In this example we consider 10 crystals of space group Amm2. For each of them the formation energy, Drude plasma energy, density and product of resistivity and mean free path were calculated at the r2SCAN level using the unnamed code, and the results are collected in the following table.

<table>
<tr><th>crystal</th><th>formation energy (eV/atom)</th><th>Drude plasma energy (eV)</th><th>density (g/cm³)</th><th>resistivity × mean free path (×10⁻¹⁶ Ω m²)</th></tr>
<tr><td>Al3NiCuRu</td><td>-0.395</td><td>4.46</td><td>6.5</td><td>11.108</td></tr>
<tr><td>Al3NiCuPt</td><td>-0.528</td><td>6.62</td><td>8.3</td><td>9.952</td></tr>
<tr><td>ZrHf2TiN2</td><td>-1.361</td><td>3.82</td><td>9.8</td><td>15.431</td></tr>
<tr><td>TiAl4Mo</td><td>-0.336</td><td>3.85</td><td>4.6</td><td>13.792</td></tr>
<tr><td>Hf2TiTaN2</td><td>-1.275</td><td>3.87</td><td>12.1</td><td>15.337</td></tr>
<tr><td>ZrW2MoN2</td><td>-0.425</td><td>2.65</td><td>12.2</td><td>22.806</td></tr>
<tr><td>TaNbRuN3</td><td>-0.675</td><td>3.31</td><td>10.6</td><td>21.354</td></tr>
<tr><td>Hf2TiMoN2</td><td>-1.151</td><td>3.50</td><td>10.7</td><td>15.804</td></tr>
<tr><td>Hf2TiNbN2</td><td>-1.290</td><td>3.79</td><td>10.3</td><td>15.485</td></tr>
<tr><td>ZrNbW2N2</td><td>-0.608</td><td>3.90</td><td>11.9</td><td>11.948</td></tr>
</table>

The table suggests an inverse connection between product of resistivity and mean free path and Drude plasma energy. Crystals with a larger product of resistivity and mean free path usually show a lower Drude plasma energy. The tendency does not hold for every pair. Compare Hf2TiTaN2 and TiAl4Mo: Hf2TiTaN2 has the larger product of resistivity and mean free path (15.337 ×10⁻¹⁶ Ω m² against 13.792 ×10⁻¹⁶ Ω m²), while its Drude plasma energy is higher (3.87 eV against 3.85 eV). Calculations of this kind do not tell us whether all of these crystals can actually be made. Some of them exist only on paper.